## Computed densities of states at the Fermi level for crystals of two elements

The table below collects the densities of states at the Fermi level for 7 crystals of two elements, computed with revPBE in FLEUR. Before any of these calculations, the crystal structures had been relaxed with PBEsol, which is another method. The mean atomic mass column isn't a calculated result, since it simply follows from the formula.

| crystal | mean atomic mass (u) | DOS at the Fermi level (states/eV per atom) |
|---|---|---|
| Bi7Br3 (C2/m) | 170.3 | 0.5 |
| TiC (rock salt) | 29.9 | 0.1 |
| InPt3 (Cu3Au type) | 175.0 | 0.8 |
| HfC (rock salt) | 95.3 | 0.1 |
| PdSi (Pnma) | 67.3 | 0.2 |
| ZrC (rock salt) | 51.6 | 0.1 |
| TiTa (P3m1) | 114.4 | 1.5 |

On average, the 3 crystals that contain carbon come to a density of states at the Fermi level of 0.1 states/eV per atom, while the remaining crystals average 0.8 states/eV per atom. Broadly, crystals with a higher mean atomic mass also have a higher density of states at the Fermi level, though not every pair follows this. One exception is Bi7Br3 against TiTa: Bi7Br3 has the higher mean atomic mass (170.3 u against 114.4 u), yet its density of states at the Fermi level is lower, 0.5 states/eV per atom against 1.5 states/eV per atom.